The table below gives the density and volume per atom of 10 crystals that contain iron, calculated with LDA in SIESTA.

\begin{tabular}{lrrr}
\hline
crystal & structure & density (g/cm³) & volume per atom (Å³) \\
\hline
FeCoNi2B4 & Pm & 7.584 & 7.537 \\
FeSi & CsCl type & 6.969 & 9.999 \\
NbFeIr2O8 & Imm2 & 9.064 & 10.094 \\
FeNi & R-3m & 9.200 & 10.337 \\
FeNiPt & P3m1 & 14.002 & 12.239 \\
FeSi2 & fluorite & 4.948 & 12.531 \\
FePd & CsCl type & 10.334 & 13.037 \\
NaFeAs & P4/nmm & 5.178 & 16.438 \\
Sr3FeN3 & P6\_3/m & 4.824 & 17.738 \\
SrFePbBi & I4/mmm & 8.995 & 25.827 \\
\hline
\end{tabular}

The largest volume per atom belongs to SrFePbBi (25.827 Å³), and the smallest volume per atom to FeCoNi2B4 (7.537 Å³). Across these crystals, the density and the volume per atom vary without any clear relation to each other. The density of a crystal equals its mean atomic mass over its volume per atom. If the mass is given in u and the volume in Å³, a factor of 1.6605 converts the quotient to g/cm³. For NbFeIr2O8 and SrFePbBi, the density hardly differs (9.064 g/cm³ against 8.995 g/cm³), while the volume per atom differs clearly (10.094 Å³ against 25.827 Å³).